### Mean nearest-neighbour distance and surface energy in a set of films with (001) faces that contain nickel

This table holds calculated mean nearest-neighbour distance and surface energy for 15 films with (001) faces that contain nickel. The method was EAM, run in LAMMPS 22 Jul 2025.

```
crystal        crystal structure    film  mean nearest-neighbour distance (Å)  surface energy (J/m²)
FeNi2(001)                  P2/m   6.0 Å                                 2.44                    1.7
Ni2Cu3(001)                 C2/m   7.9 Å                                 2.49                    2.9
Fe3Ni2(001)                 C2/m  11.0 Å                                 2.44                    1.9
ZrNi(001)                   Cmcm  12.2 Å                                 2.62                    2.0
Al4Ni3(001)                 C2/m  13.5 Å                                 2.39                    1.6
NiPd(001)                   Pmmn  21.6 Å                                 2.56                    1.8
Ni3CuPt2(001)               P2/m  12.5 Å                                 2.51                    2.6
Fe2Ni3(001)                 Immm  12.7 Å                                 2.48                    2.0
Fe3Ni4(001)                 C2/m  11.6 Å                                 2.42                    1.9
NiMo(001)                 P4/nmm  10.9 Å                                 2.55                    2.7
NiCu4(001)                  C2/m  10.9 Å                                 2.51                    2.3
NiCu(001)                   C2/m   8.5 Å                                 2.49                    1.7
Ni(001)                      fcc  13.9 Å                                 2.49                    1.6
FeCoNi(001)                 P2/m  18.4 Å                                 2.49                    1.6
NiPd3(001)                  C2/c   6.6 Å                                 2.63                    1.5
```

The highest surface energy belongs to Ni2Cu3(001), with 2.9 J/m². The lowest surface energy belongs to NiPd3(001), with 1.5 J/m². There is no clear link between mean nearest-neighbour distance and surface energy in this table. Take the averages. The 4 crystals that contain copper come to 2.4 J/m² in surface energy, and the rest to 1.8 J/m².